This table covers 18 point defects in crystals that contain silicon. Listed are substitution energy and change in volume per atom, calculated at the PBEsol level with the unnamed code.

\begin{tabular}{lrrrr}
\hline
crystal & crystal structure & defect & substitution energy (eV) & change in volume (\%) \\
\hline
TiSiGe & Fdd2 & Ga-doped, cell of 36 atoms & 0.4 & 0.620 \\
CrSi2 & I4/mmm & V-doped, cell of 27 atoms & -0.1 & 0.794 \\
Cu2SiS3 & Cc & Fe-doped, cell of 36 atoms & 0.9 & 0.116 \\
TiNbSi4 & F222 & Zr-doped, cell of 36 atoms & 0.2 & 1.325 \\
SiGe2Sn & R3m & Sb-doped, cell of 32 atoms & 0.4 & 2.049 \\
Ca3SiO5 & R3m & Cl-doped, cell of 27 atoms & 4.8 & 5.603 \\
Ti2CuAuSi4 & P-4m2 & Hf-doped, cell of 32 atoms & 0.0 & 1.275 \\
HfTiSi2 & Pmn2\_1 & As-doped, cell of 32 atoms & 0.4 & 0.342 \\
ZnAg2SiO4 & Pc & Au-doped, cell of 32 atoms & 4.0 & 1.524 \\
SiGe & P-6m2 & Bi-doped, +0.8\% biaxial strain in the (0001) plane, cell of 36 atoms & 1.3 & 0.829 \\
Ag2HgSiSe2S2 & C2 & As-doped, cell of 32 atoms & 1.1 & -0.438 \\
TiCoSi & P-62m & Hf-doped, cell of 27 atoms & 0.1 & 1.329 \\
SiO2 & P3\_221 & Pd-doped, cell of 54 atoms & 11.2 & 1.634 \\
ThTc2Si2 & I4/mmm & La-doped, +1.6\% biaxial strain in the (001) plane, cell of 25 atoms & 0.5 & 0.408 \\
Mo5Si3 & I4/mcm & Ge-doped, cell of 48 atoms & 0.9 & 0.340 \\
Si & Cmcm & Co-doped, cell of 60 atoms & 1.9 & -0.773 \\
ZrTiSi4 & Amm2 & Hf-doped, cell of 30 atoms & 0.1 & 1.353 \\
CdCu2SiS4 & Pmn2\_1 & As-doped, cell of 32 atoms & 1.7 & 1.131 \\
\hline
\end{tabular}

At the top of the substitution energy range is Pd-doped SiO2 with 11.2 eV. At the bottom is V-doped CrSi2 with -0.1 eV. In this table, substitution energy and change in volume per atom show no clear relation. The 3 crystals that contain oxygen have a mean substitution energy of 6.7 eV. The others average 0.7 eV. Energies are for neutral defects, referenced to the pure elements as the source and sink of atoms.